# Crystals of three elements compared by maximum atomic spin moment, volume per atom and formation energy

For 17 crystals of three elements, the table gives the maximum atomic spin moment, volume per atom and formation energy that PBEsol calculations in VASP yield. Unlike the other columns, the mean atomic mass comes from the formula alone, not from the calculations.

```
crystal,structure,max. spin moment of an atom (μB),mean atomic mass (u),volume per atom (Å³),formation energy (eV/atom)
GdMg2Pt9,R-3m,6.761,163.47,17.3,-0.605
Cr4AlN3,P6_3/mmc,2.110,34.62,9.7,-0.470
VFeB8,P2/m,0.185,19.33,7.3,-0.313
Al3FeNi4,Cmmm,2.561,46.45,11.5,-0.495
Hf3VN4,Cmmm,1.042,80.31,10.7,-1.756
KGdTe2,R-3m,6.770,112.89,35.0,-1.395
MnHgTe2,P-3m1,2.686,127.68,25.7,-0.098
NbCrO4,Cmmm,2.677,34.82,10.6,-2.435
Cu3BiO4,I-42m,0.225,57.95,11.5,-0.661
FePd6Pt,P4/mmm,3.246,111.18,14.3,-0.059
CdFe2Ru,Heusler,2.734,81.29,13.9,0.425
Fe2Pd3Pt3,P4mm,3.220,127.02,14.2,-0.129
FeNiSn2,P6/mmm,1.784,87.99,17.0,-0.177
Fe2CoPd,I4/mmm,2.675,69.26,12.0,0.052
FePd6Pt,Cmcm,3.288,111.18,14.3,-0.054
Mn2CuIr,C2/m,2.610,91.41,12.4,0.065
FeNi6Pt,Fm-3m,2.966,75.39,11.2,-0.061
```

- As a rule, the volume per atom is larger where the mean atomic mass is higher.
- Compare Fe2Pd3Pt3 with FeNiSn2: the mean atomic mass is 127.02 u for Fe2Pd3Pt3 and 87.99 u for FeNiSn2, while the volume per atom is 14.2 Å³ and 17.0 Å³. So the crystal with the higher mean atomic mass here has the smaller volume per atom.
- Another exception comes from Hf3VN4 and Al3FeNi4. The mean atomic mass of Hf3VN4 is higher (80.31 u versus 46.45 u), yet Hf3VN4 has a smaller volume per atom than Al3FeNi4, with 10.7 Å³ compared with 11.5 Å³.